So far, 14 crystals of space group Pmm2 have been calculated with LDA in SIESTA, and their density of states near the Fermi level and formation energy are listed in the table. Unlike the other columns, the mean atomic mass comes from the formula and not from the calculations. Some of these crystals exist only on paper, and calculations like these do not tell whether all of them can be made.

| crystal | DOS within 0.2 eV of the Fermi level (states/eV per atom) | formation energy (eV/atom) | mean atomic mass (u) |
|---|---|---|---|
| MgGeI2O2 | 0.388 | -1.74 | 63.8 |
| MgPbI2O2 | 0.481 | -1.59 | 86.2 |
| TaNbP2 | 0.197 | -1.07 | 84.0 |
| HfTiCuP3 | 0.416 | -0.81 | 63.8 |
| HfTiCuAs3 | 0.455 | -0.65 | 85.8 |
| Zr2TiTaSi4 | 0.448 | -0.56 | 65.5 |
| HfTiTa2Si4 | 0.424 | -0.42 | 87.6 |
| CoNiSiGe | 0.500 | -0.38 | 54.6 |
| HfTiCuSb3 | 0.631 | -0.34 | 109.2 |
| Sc2ZrNbAg4 | 0.977 | -0.06 | 88.2 |
| Sc2HfNbAg4 | 0.928 | -0.05 | 99.1 |
| HfTiCuBi3 | 0.682 | -0.05 | 152.8 |
| InCo3Au3Sn | 0.845 | 0.37 | 125.2 |
| HfSiC2 | 0.354 | 0.38 | 57.6 |

At 0.977 states/eV per atom, the density of states near the Fermi level of Sc2ZrNbAg4 is the highest in the set, while TaNbP2 comes lowest with 0.197 states/eV per atom. Crystals with a higher density of states near the Fermi level mostly have a higher mean atomic mass as well, though not in every case. The trend does not hold for CoNiSiGe and TaNbP2. Although CoNiSiGe has the higher density of states near the Fermi level (0.500 states/eV per atom against 0.197 states/eV per atom), its mean atomic mass is lower: 54.6 u against 84.0 u. In the comparison of Sc2ZrNbAg4 with HfTiCuBi3, we found a further exception. Here Sc2ZrNbAg4 has the higher density of states near the Fermi level (0.977 states/eV per atom versus 0.682 states/eV per atom for HfTiCuBi3), and still its mean atomic mass is lower (88.2 u versus 152.8 u). Going down the group in HfTiCuP3 0.416 states/eV per atom, HfTiCuAs3 0.455 states/eV per atom, HfTiCuSb3 0.631 states/eV per atom, HfTiCuBi3 0.682 states/eV per atom, the density of states near the Fermi level increases every time.